# Calculated degree of spin polarisation near the Fermi level, density of states near the Fermi level and maximum atomic spin moment of crystals of space group C2/m that contain nickel

Calculations with PBE in SIESTA supply the degree of spin polarisation near the Fermi level, density of states near the Fermi level and maximum atomic spin moment of 8 crystals of space group C2/m that contain nickel, and these values make up the table below. The structures on which these results rest had been relaxed with PBEsol beforehand. The mean atomic mass requires no calculation of the kind described above, since it is fixed by the formula.

```
crystal    degree of spin polarisation (%)  mean atomic mass (u)  DOS within 0.2 eV of the Fermi level (states/eV per atom)  max. spin moment of an atom (μB)
Li2AlNiO4                              100                  20.4                                                      0.247                              0.77
FeCo2Ni2                                70                  58.2                                                      1.013                              2.60
Fe2Ni5                                  69                  57.9                                                      1.040                              2.71
Fe4Ni                                   39                  56.4                                                      0.889                              2.52
Co5NiIr2                                36                  92.2                                                      1.211                              1.79
Fe5Ni2                                  36                  56.7                                                      0.911                              2.44
Ni2Cu2Ru                                25                  69.1                                                      1.032                              1.05
Co3NiIr2                                18                 103.3                                                      1.285                              1.63
```

Among these crystals, Li2AlNiO4 has the highest degree of spin polarisation near the Fermi level and Co3NiIr2 the lowest. On the whole, crystals with a higher degree of spin polarisation near the Fermi level have a lower mean atomic mass. One exception is FeCo2Ni2. Its degree of spin polarisation near the Fermi level of 70 % exceeds the 39 % of Fe4Ni, while its mean atomic mass, at 58.2 u, is higher than that of Fe4Ni, at 56.4 u.